Computed volume per atom and band gap of selected crystals of two elements

This table holds calculated volume per atom and band gap for 12 crystals of two elements. The calculations were done in VASP at the r2SCAN+D3(BJ) level.

```
crystal,structure,volume per atom (Å³),band gap (eV)
H4C5,P2_1/c,9.0,3.2
LaI2,I4/mmm,36.3,0.0
TaS2,CdI2 type,19.3,0.0
ZrCl3,P6_3/mcm,26.2,0.0
NbS2,Pa-3,18.5,0.0
Al2O3,R-3c,8.4,7.3
La3Pb,Cu3Au type,32.0,0.0
SrAl4,I4/mmm,21.7,0.0
PbF4,I4/mmm,14.3,2.6
Se5S,P1,26.7,1.3
TaSe5,Cmcm,24.7,0.0
La5Si3,I4/mcm,27.5,0.0
```

- Of the crystals in the table, LaI2 has the largest volume per atom (36.3 Å³) and Al2O3 the smallest (8.4 Å³).
- If one sorts the crystals by band gap, the volume per atom mostly moves the other way: a larger band gap tends to come with a smaller volume per atom.
- Compare Se5S with NbS2. The band gap of Se5S is larger (1.3 eV against 0.0 eV), while its volume per atom is larger (26.7 Å³ against 18.5 Å³), contrary to the tendency.
- Averaged over the 3 crystals that contain lanthanum, the volume per atom is 31.9 Å³. The remaining crystals give a mean of 18.8 Å³.